## Band gap, Young's modulus and bulk modulus calculated for crystals of space group P4/m

The band gap, Young's modulus and bulk modulus of 7 crystals of space group P4/m are listed in the table below. All values were calculated at the PBEsol level with VASP 6.6.1.

| crystal | band gap (eV) | Young's modulus (GPa) | bulk modulus (GPa) |
|---|---|---|---|
| LaYB4C4 | 0.0 | 297.4 | 178 |
| Ni8WMo | 0.0 | 272.9 | 258 |
| Na2TaNbO6 | 1.9 | 264.1 | 140 |
| Sr2ZrTiO6 | 2.3 | 254.7 | 166 |
| Sr2ZrHfO6 | 3.4 | 247.6 | 160 |
| Sr2HfSnO6 | 3.5 | 241.1 | 161 |
| Li2ZrWO6 | 2.1 | 212.4 | 143 |

A larger band gap is generally accompanied by a lower Young's modulus, although the trend is not strict. This tendency does not hold for Sr2ZrHfO6 and Li2ZrWO6. Although Sr2ZrHfO6 has the larger band gap of the two (3.4 eV against 2.1 eV), its Young's modulus, 247.6 GPa, is higher than that of Li2ZrWO6, 212.4 GPa. A mean band gap of 3.1 eV is obtained for the 3 crystals that contain strontium, and one of 1.0 eV for the remaining crystals.